Table of electron affinity and ionisation energy for films with (001) faces that contain tin

Calculations with PBEsol, carried out in VASP, gave the electron affinity and ionisation energy of 7 films with (001) faces that contain tin shown in the table.

| crystal | crystal structure | film | electron affinity (eV) | ionisation energy (eV) |
|---|---|---|---|---|
| SnSiO4(001) | P-42_1m | 11.9 Å | 5.18 | 5.22 |
| SiSn(001) | Pmma | 6.0 Å, H-capped | 4.00 | 5.02 |
| Sn(001) | diamond | 16.3 Å, H-capped | 4.48 | 4.56 |
| SnTe(001) | rock salt | 15.7 Å | 3.90 | 4.12 |
| CdSnO3(001) | Pnma | 5.5 Å | 5.38 | 6.33 |
| Sn2PbTe3(001) | – | 10 Å, Sn at the surface | 4.00 | 4.33 |
| MgSnS2(001) | – | 10 Å, Sn at the surface | 3.66 | 4.28 |

When the crystals were compared pairwise, the one with the higher ionisation energy usually also had the larger electron affinity. An exception was SiSn(001), whose ionisation energy of 5.02 eV exceeded the 4.56 eV of Sn(001), while its electron affinity of 4.00 eV was smaller than the 4.48 eV of Sn(001). The ionisation energy ranged from 4.12 eV for SnTe(001) to 6.33 eV for CdSnO3(001).